This table contains calculated densities of states near the Fermi level for 9 crystals of space group P4mm. Method: PBEsol. Program: VASP. All structures had been relaxed with PBE before these calculations. Mean atomic masses are taken from the formulas, not from the calculations.

| crystal | DOS within 0.2 eV of the Fermi level (states/eV per atom) | mean atomic mass (u) |
|---|---|---|
| Hf2Pt3Ir3B2 | 0.392 | 154.05 |
| Zr2Pt3Ir3B2 | 0.411 | 136.60 |
| Ti2Pt3Ir3B2 | 0.505 | 127.93 |
| CeTi2Sn2Sb | 2.259 | 99.17 |
| ScTaFeCo | 0.668 | 85.17 |
| NiPd3PtSi5 | 0.373 | 71.35 |
| Zn2GeSbP | 0.333 | 71.22 |
| NiPtRu3Si5 | 0.256 | 69.74 |
| ZrNbPb2O6 | 0.276 | 69.45 |

The table shows a tendency for the mean atomic mass to be higher in crystals whose density of states near the Fermi level is higher. Against the trend, CeTi2Sn2Sb, although its density of states near the Fermi level (2.259 states/eV per atom) is higher than that of Hf2Pt3Ir3B2 (0.392 states/eV per atom), has a mean atomic mass of 99.17 u, which is lower than the 154.05 u of Hf2Pt3Ir3B2. The comparison of ScTaFeCo with Zr2Pt3Ir3B2 is also not in line with the tendency: ScTaFeCo has the higher density of states near the Fermi level of the two (0.668 states/eV per atom for ScTaFeCo, 0.411 states/eV per atom for Zr2Pt3Ir3B2), and nevertheless its mean atomic mass is lower (85.17 u for ScTaFeCo, 136.60 u for Zr2Pt3Ir3B2). The density of states near the Fermi level is highest for CeTi2Sn2Sb (2.259 states/eV per atom) and lowest for NiPtRu3Si5 (0.256 states/eV per atom).